### Table: mean nearest-neighbour distance, effective hole mass, effective electron mass and formation energy of crystals of 5 elements

We calculated mean nearest-neighbour distance, effective hole mass, effective electron mass and formation energy for 13 crystals of 5 elements. The method was PBEsol and the program was VASP. The results are collected in the table below.

| crystal | structure | mean nearest-neighbour distance (Å) | hole mass (mₑ) | electron mass (mₑ) | formation energy (eV/atom) |
|---|---|---|---|---|---|
| Cs2SnPbI5Br | Pmmm | 3.284 | 0.06 | 0.1 | -1.17 |
| Cs2AgBiI5Br | I4mm | 3.131 | 0.31 | 0.2 | -1.07 |
| Ag2Bi2TeSCl4 | Amm2 | 2.666 | 0.98 | 0.3 | -0.58 |
| Al3GaGeSb2Te | Cm | 2.536 | 0.16 | 0.1 | -0.13 |
| Zn3CdTeSeS2 | Cm | 2.411 | 0.24 | 0.1 | -0.58 |
| ZnBe3Cd2Te3Se3 | P31m | 2.365 | 0.31 | 0.1 | -0.48 |
| ZnAlCdAgS4 | I-4 | 2.334 | 0.53 | 0.2 | -0.74 |
| Cs2Rb2CuIrC4 | P3m1 | 2.184 | 0.64 | 0.4 | 0.23 |
| CsRb3CuIrC4 | P3m1 | 2.170 | 0.60 | 0.4 | 0.24 |
| K2Li2HfTiN4 | I-42m | 2.155 | 1.01 | 0.7 | -0.95 |
| Ba4AlGa3Si4H4 | P3m1 | 2.127 | 0.46 | 0.3 | -0.49 |
| AlInCu2W4O16 | C2 | 1.889 | 2.23 | 1.6 | -2.00 |
| Sr4MgCdSi4O14 | P-4 | 1.808 | 2.78 | 0.5 | -2.92 |

Compare the columns for effective electron mass and mean nearest-neighbour distance. Where the effective electron mass is larger, the mean nearest-neighbour distance is mostly smaller. The tendency does not hold everywhere. Take Cs2AgBiI5Br and Zn3CdTeSeS2. The effective electron mass of Cs2AgBiI5Br is 0.2 mₑ and that of Zn3CdTeSeS2 is 0.1 mₑ, so Cs2AgBiI5Br has the larger effective electron mass. Even so, the mean nearest-neighbour distance of Cs2AgBiI5Br is larger than that of Zn3CdTeSeS2, 3.131 Å compared with 2.411 Å. Another exception is Ag2Bi2TeSCl4 compared with ZnBe3Cd2Te3Se3. Ag2Bi2TeSCl4 has the larger effective electron mass, 0.3 mₑ against 0.1 mₑ. Yet its mean nearest-neighbour distance is larger, 2.666 Å compared with 2.365 Å. The mean nearest-neighbour distance is largest for Cs2SnPbI5Br (3.284 Å) and smallest for Sr4MgCdSi4O14 (1.808 Å).